Crystals that contain vanadium, calculated densities of states near the Fermi level

The table holds densities of states near the Fermi level for 7 crystals that contain vanadium. The values come from PBE calculations run in CP2K 2026.2. Relaxation of the structures was done first, with r2SCAN. Unlike the other columns, the mean atomic mass needs no calculation beyond the formula.

```
crystal,mean atomic mass (u),DOS within 0.2 eV of the Fermi level (states/eV per atom)
Ti2NbVN4 (C2/m),37,0.472
ZrV2N3 (I4/mmm),39,0.658
Nb2V2CN3 (Imm2),43,0.498
VMoC2 (R3m),43,0.688
Ti2V2Si3Ge (Pmmm),44,0.654
Nb3V2CN4 (Amm2),45,0.424
Ti2V2PdSi3 (Pmmm),49,0.746
```

- The highest density of states near the Fermi level in the table belongs to Ti2V2PdSi3 (0.746 states/eV per atom), the lowest to Nb3V2CN4 (0.424 states/eV per atom).
- Here mean atomic mass and density of states near the Fermi level vary without a clear connection.
- The 3 crystals that contain niobium have a mean density of states near the Fermi level of 0.465 states/eV per atom, the others one of 0.686 states/eV per atom.